### Distance to the site's neighbours and change in volume per atom of point defects in crystals that contain tin from calculation

Listed below are 8 point defects in crystals that contain tin, each with its distance to the site's neighbours and change in volume per atom as calculated with MACE-MPA-0 in MACE.

| crystal | crystal structure | defect | mean distance to neighbours (Å) | change in volume (%) |
|---|---|---|---|---|
| HfSnS4 | Imma | Al-doped, cell of 24 atoms | 2.467 | -2.602 |
| Ge7Sn | P3m1 | As-doped, cell of 32 atoms | 2.542 | 0.154 |
| Si4Ge3Sn | Pmm2 | 25% P, +4.5% biaxial strain in the (010) plane | 2.484 | -1.490 |
| ThCoSn | P-62m | Al-doped, cell of 27 atoms | 3.021 | -1.019 |
| CuAg5Sn2 | Pm | 12.5% Cd | 2.970 | -0.485 |
| SnC | zinc blende | 25% B | 1.770 | -16.785 |
| ZnCdGeSnO6 | R3 | Sb-doped, cell of 40 atoms | 2.031 | -1.367 |
| CdSnP2 | R3m | 25% Te | 2.888 | 11.658 |

Where the distance to the site's neighbours is larger, the change in volume per atom is usually larger too. One exception is Al-doped ThCoSn: its distance to the site's neighbours is larger than that of As-doped Ge7Sn (3.021 Å against 2.542 Å), yet its change in volume per atom, -1.019 %, is smaller than that of As-doped Ge7Sn, 0.154 %. Of the crystals listed, Al-doped ThCoSn has the largest distance to the site's neighbours, 3.021 Å, and SnC with 25% B the smallest, 1.770 Å.